### Films with (110) faces: ionisation energy, electron affinity and minimum direct gap

The following table gives calculated values of ionisation energy, electron affinity and minimum direct gap for 11 films with (110) faces. All values were obtained with HSE06 in VASP 6.6.1. Prior to these calculations, all structures were relaxed with PBE.

```
crystal        crystal structure                     film  ionisation energy (eV)  electron affinity (eV)  minimum direct gap (eV)
SiGeSn2(110)                Imm2         12.4 Å, H-capped                     5.0                     3.8                     1.14
GaN(110)             zinc blende                    9.7 Å                     6.6                     3.9                     2.69
K2SiBrF5(110)                  –  12 Å, Br at the surface                     4.8                     2.1                     2.77
Si(110)                  diamond          5.8 Å, H-capped                     5.3                     3.1                     2.22
ZnGeP2(110)                I-42d                    5.8 Å                     5.9                     4.9                     1.03
C(110)                   diamond         11.4 Å, H-capped                     3.7                     0.9                     2.75
InP(110)                       –    8 Å, P at the surface                     5.6                     3.7                     1.93
In2SbAs(110)                   –   9 Å, As at the surface                     5.1                     4.0                     1.10
HgSe(110)            zinc blende                   11.1 Å                     5.8                     4.9                     0.95
HfC(110)             zinc blende                   10.7 Å                     3.6                     2.8                     1.05
BeS(110)             zinc blende                    8.6 Å                     7.2                     3.5                     4.29
```

- Crystals with a larger minimum direct gap tend, on the whole, to have a smaller electron affinity.
- One departure concerns GaN(110) and HfC(110). With a minimum direct gap of 2.69 eV, GaN(110) exceeds HfC(110) (1.05 eV), while its electron affinity, at 3.9 eV, is larger than that of HfC(110), at 2.8 eV.
- The minimum direct gap is largest for BeS(110), at 4.29 eV, and smallest for HgSe(110), at 0.95 eV.